Calculated minimum direct gap, maximum zone-centre phonon frequency without LO shift and electronic permittivity of crystals of two elements

The following table reports the minimum direct gap, maximum zone-centre phonon frequency without LO shift and electronic permittivity of 13 crystals of two elements. All values were computed at the PBEsol level with VASP 6.6.1.

\begin{tabular}{lrrrr}
\hline
crystal & structure & minimum direct gap (eV) & max. phonon at Γ, no LO shift (cm⁻¹) & electronic relative permittivity \\
\hline
SnF2 & P2\_12\_12\_1 & 3.7 & 413.66 & 3.71 \\
Al2O3 & Cmcm & 4.5 & 748.58 & 3.56 \\
ScF3 & R-3c & 6.2 & 637.26 & 2.26 \\
TeO3 & R-3c & 1.4 & 797.35 & 5.30 \\
ZrO2 & P4\_2/nmc & 4.1 & 641.43 & 5.59 \\
MgTe & P4\_2/mnm & 2.3 & 273.76 & 5.32 \\
MgTe & P6\_422 & 1.7 & 295.46 & 7.43 \\
BeS & zinc blende & 5.6 & 575.83 & 5.39 \\
Li2Te & antifluorite & 3.1 & 304.97 & 5.08 \\
YF3 & P-3m1 & 7.7 & 424.37 & 2.42 \\
TiO2 & P4\_2/nmc & 2.4 & 673.85 & 8.08 \\
AlF3 & R-3c & 7.8 & 693.71 & 1.98 \\
AgBr & rock salt & 2.6 & 87.40 & 6.50 \\
\hline
\end{tabular}

The electronic permittivity tends to be lower where the minimum direct gap is larger, although the trend is not strict. One departure from the trend involves AgBr and TeO3: AgBr has the larger minimum direct gap of the two (2.6 eV versus 1.4 eV) but the higher electronic permittivity (6.50 versus 5.30). The minimum direct gap is largest for AlF3 (7.8 eV) and smallest for TeO3 (1.4 eV).